Maximum shift of a host atom and outward shift of the neighbours of titanium vacancies

The table lists the maximum shift of a host atom and outward shift of the neighbours of 8 titanium vacancies, calculated with GFN1-xTB in tblite.

```
crystal,crystal structure,defect,max. shift of a host atom (Å),mean outward shift of neighbours (Å)
TiS2,Fd-3m,"Ti vacancy, cell of 23 atoms",0.77,0.314
Ti8N5,P-4m2,"Ti vacancy (site 3 of 4), cell of 25 atoms",0.22,0.129
HfTi5N6,C2/m,"Ti vacancy (site 2 of 3), cell of 23 atoms",0.16,0.105
TiN,I4/mmm,"Ti vacancy, +3% biaxial strain in the (001) plane, cell of 31 atoms",0.14,0.107
Ti5CN4,C2/m,"Ti vacancy (next to 1 C and 5 N), cell of 29 atoms",0.13,0.111
Ti4C3N,Pm-3m,"Ti vacancy (next to 4 C and 2 N), cell of 31 atoms",0.12,0.082
ZrTi7N4,Amm2,"Ti vacancy (site 3 of 4), cell of 23 atoms",0.11,0.061
Ti4CN3,Pmmm,"Ti vacancy (site 1 of 3), cell of 31 atoms",0.09,0.072
```

The largest outward shift of the neighbours in the table belongs to the Ti vacancy in TiS2 (0.314 Å), the smallest to the Ti vacancy in ZrTi7N4 (0.061 Å). As a rule, a larger outward shift of the neighbours goes with a larger maximum shift of a host atom, though not in every case. The tendency fails for the Ti vacancy in Ti5CN4 and the Ti vacancy in HfTi5N6. Although the Ti vacancy in Ti5CN4 has the larger outward shift of the neighbours (0.111 Å against 0.105 Å), its maximum shift of a host atom is smaller (0.13 Å against 0.16 Å).